Calculated minimum direct gap, electron affinity and ionisation energy of films with (100) faces

This table summarises the minimum direct gap, electron affinity and ionisation energy of 14 films with (100) faces. Each value comes from a PBEsol calculation run in VASP. Before these calculations, all structures had been relaxed with PBE.

| crystal | crystal structure | film | minimum direct gap (eV) | electron affinity (eV) | ionisation energy (eV) |
|---|---|---|---|---|---|
| HfO2(100) | P4_2/nmc | 3.6 Å | 3.897 | 2.393 | 6.248 |
| Sr2HfTiO6(100) | I4/m | 11.3 Å | 2.940 | 3.207 | 6.142 |
| ScPO4(100) | I-4 | 14.3 Å | 2.837 | 4.019 | 6.856 |
| ZrTiO4(100) | P2_1 | 9.9 Å | 2.579 | 4.749 | 7.309 |
| ScInO3(100) | C2/m | 17.3 Å | 2.453 | 4.422 | 6.724 |
| HfSnO4(100) | P-42_1m | 7.3 Å | 2.215 | 5.599 | 7.799 |
| Zn3Te2S(100) | I-4m2 | 6.3 Å | 1.336 | 3.917 | 5.253 |
| Sn2SeS(100) | Pmn2_1 | 8.2 Å | 0.996 | 4.204 | 5.105 |
| Pb3TeSe2(100) | Immm | 12.8 Å | 0.981 | 3.674 | 4.648 |
| Mg2SiSnN4(100) | I-4 | 4.7 Å | 0.874 | 3.730 | 4.451 |
| Si4Ge(100) | C2/m | 16.9 Å, H-capped | 0.852 | 3.836 | 4.633 |
| AlGa2SbAs2(100) | Imm2 | 8.4 Å | 0.677 | 4.147 | 4.824 |
| La4Se3N2(100) | Pnnm | 14.4 Å | 0.585 | 2.700 | 3.285 |
| Mg6SiGeSn(100) | Imm2 | 4.6 Å | 0.462 | 3.399 | 3.861 |

Sorting the table by ionisation energy shows the minimum direct gap generally increasing as well, with some exceptions. HfSnO4(100) and HfO2(100) go against this tendency. HfSnO4(100) has the higher ionisation energy (7.799 eV against 6.248 eV), yet its minimum direct gap is smaller (2.215 eV against 3.897 eV). At 3.897 eV, the minimum direct gap of HfO2(100) is the largest in the set. At the other end, Mg6SiGeSn(100) has a minimum direct gap of 0.462 eV. For the 6 entries that contain oxygen, the mean minimum direct gap comes to 2.820 eV. For all other entries it is 0.845 eV.